# Crystals of space group R3c: formation energy, mean nearest-neighbour distance and elastic constant C44

Listed below are 12 crystals of space group R3c together with their formation energy, mean nearest-neighbour distance and elastic constant C44. These values were obtained from calculations with MACE-MPA-0 performed in MACE.

\begin{tabular}{lrrr}
\hline
crystal & formation energy (eV/atom) & mean nearest-neighbour distance (Å) & C44 (GPa) \\
\hline
TaAgS3 & -0.5204 & 2.39 & 1.6 \\
ScInC3N6 & -0.4306 & 1.41 & 25.0 \\
AlInS3 & -0.7358 & 2.43 & 25.2 \\
NaNbO3 & -2.5857 & 2.02 & 31.9 \\
LiBiO3 & -1.3560 & 2.03 & 53.5 \\
NaTaO3 & -2.8124 & 2.06 & 59.1 \\
TiIrO3 & -1.8677 & 2.03 & 61.7 \\
MgTiO3 & -3.0917 & 1.90 & 63.3 \\
ScGaO3 & -2.8042 & 1.98 & 70.5 \\
ScInO3 & -2.6797 & 2.10 & 70.9 \\
LuYO3 & -3.7501 & 2.20 & 73.5 \\
TiAlO3 & -2.9830 & 1.90 & 74.8 \\
\hline
\end{tabular}

The elastic constant C44 and the formation energy tended to move in opposite directions: where the elastic constant C44 was higher, the formation energy was usually lower. An exception to this tendency was ScInO3: its elastic constant C44 was higher than that of NaTaO3 (70.9 GPa against 59.1 GPa), yet its formation energy was higher (-2.6797 eV/atom against -2.8124 eV/atom). Among these crystals, TaAgS3 had the lowest elastic constant C44 (1.6 GPa) and TiAlO3 the highest (74.8 GPa).